## A table of elastic constant C13 and Debye temperature for crystals of space group P-3m1

The table below lists the elastic constant C13 and Debye temperature of 12 crystals of space group P-3m1, all calculated with PET-OMat-S in UPET.

```json
[
  {"crystal": "Hg2PdPt3Te6", "C13 (GPa)": 37.0, "elastic Debye temperature (K)": 158},
  {"crystal": "HfRu2N3", "C13 (GPa)": 182.7, "elastic Debye temperature (K)": 546},
  {"crystal": "Zr2TaN3", "C13 (GPa)": 214.4, "elastic Debye temperature (K)": 507},
  {"crystal": "NiAgSb2", "C13 (GPa)": 59.7, "elastic Debye temperature (K)": 227},
  {"crystal": "Cr5NiTe6", "C13 (GPa)": 33.7, "elastic Debye temperature (K)": 223},
  {"crystal": "HfTi3AlN3", "C13 (GPa)": 117.0, "elastic Debye temperature (K)": 619},
  {"crystal": "ZrTaC2", "C13 (GPa)": 153.5, "elastic Debye temperature (K)": 603},
  {"crystal": "FeNi2Pt", "C13 (GPa)": 137.6, "elastic Debye temperature (K)": 349},
  {"crystal": "Sc2InN3", "C13 (GPa)": 88.4, "elastic Debye temperature (K)": 634},
  {"crystal": "Ti3MoSi2", "C13 (GPa)": 63.0, "elastic Debye temperature (K)": 453},
  {"crystal": "TaMoN2", "C13 (GPa)": 226.8, "elastic Debye temperature (K)": 622},
  {"crystal": "MgZn2Se2S", "C13 (GPa)": 37.1, "elastic Debye temperature (K)": 325}
]
```

The highest Debye temperature in the table belongs to Sc2InN3 (634 K). The lowest Debye temperature belongs to Hg2PdPt3Te6 (158 K). On the whole, Debye temperature and elastic constant C13 go together here: where the Debye temperature is higher, the elastic constant C13 is usually higher too. Counterexample: Sc2InN3, Debye temperature 634 K, elastic constant C13 88.4 GPa, against Zr2TaN3, Debye temperature 507 K, elastic constant C13 214.4 GPa. The Debye temperature is higher for Sc2InN3, the elastic constant C13 lower.